**Computed outward shift of the neighbours, defect formation energy and maximum shift of a host atom for a set of point defects in crystals that contain cadmium**

We calculated the outward shift of the neighbours, defect formation energy and maximum shift of a host atom of 11 point defects in crystals that contain cadmium with SevenNet-0+D3(BJ), using SevenNet, and collect the results in the table below.

```
crystal      crystal structure                                                                  defect  mean outward shift of neighbours (Å)  defect formation energy (eV)  max. shift of a host atom (Å)
KCdSb                   P4/nmm                                     Sb-on-Cd antisite, cell of 24 atoms                                  0.08                           0.8                           0.15
CdAl2O4                 spinel                                            Cd vacancy, cell of 27 atoms                                 -0.02                           4.9                           0.06
Zn5CdO6                   P3m1                               O vacancy (site 5 of 6), cell of 35 atoms                                 -0.12                           4.4                           0.30
Zn4CdS5                    R3m                              Zn vacancy (site 1 of 4), cell of 29 atoms                                 -0.12                           3.7                           0.27
CdHgTeS                    R3m                                            Hg vacancy, cell of 27 atoms                                 -0.14                           1.0                           0.70
CdO                zinc blende                                             O vacancy, cell of 31 atoms                                 -0.23                           2.7                           0.23
MgZn2CdS4                 P3m1  Cd vacancy, +1.5% biaxial strain in the (0001) plane, cell of 31 atoms                                 -0.25                           3.1                           0.29
Cd3Hg3TeSe5               P3m1                              Se vacancy (site 3 of 5), cell of 35 atoms                                 -0.49                           1.8                           1.68
MgCd4Te2Se3                 Cm                             Te vacancy (next to 4 Cd), cell of 29 atoms                                 -0.51                           2.2                           0.94
Zn3CdHg3Te7                R3m                              Te vacancy (site 2 of 7), cell of 41 atoms                                 -0.57                           1.3                           1.22
Cd4TeSe3                 P-43m                                            Te vacancy, cell of 31 atoms                                 -0.58                           2.3                           0.81
```

- The outward shift of the neighbours and the maximum shift of a host atom are inversely correlated: where the outward shift of the neighbours is larger, the maximum shift of a host atom is usually smaller.
- Comparing the Se vacancy in Cd3Hg3TeSe5 and the Te vacancy in Cd4TeSe3 shows a deviation from this behaviour, since the Se vacancy in Cd3Hg3TeSe5 combines a larger outward shift of the neighbours (-0.49 Å against -0.58 Å) with a maximum shift of a host atom that is larger (1.68 Å against 0.81 Å).
- A similar inversion also appears for the O vacancy in Zn5CdO6 relative to the O vacancy in CdO: its outward shift of the neighbours is larger (-0.12 Å against -0.23 Å), while its maximum shift of a host atom of 0.30 Å is larger than the value of 0.23 Å obtained for the O vacancy in CdO.
- The largest outward shift of the neighbours in the table belongs to the Sb-on-Cd antisite in KCdSb (0.08 Å) and the smallest outward shift of the neighbours to the Te vacancy in Cd4TeSe3 (-0.58 Å).
- Separating the 3 crystals that contain selenium from the rest gives mean values of the outward shift of the neighbours of -0.53 Å and -0.17 Å, respectively.

Each defect is neutral, and its energy is stated for atoms exchanged with the pure elements.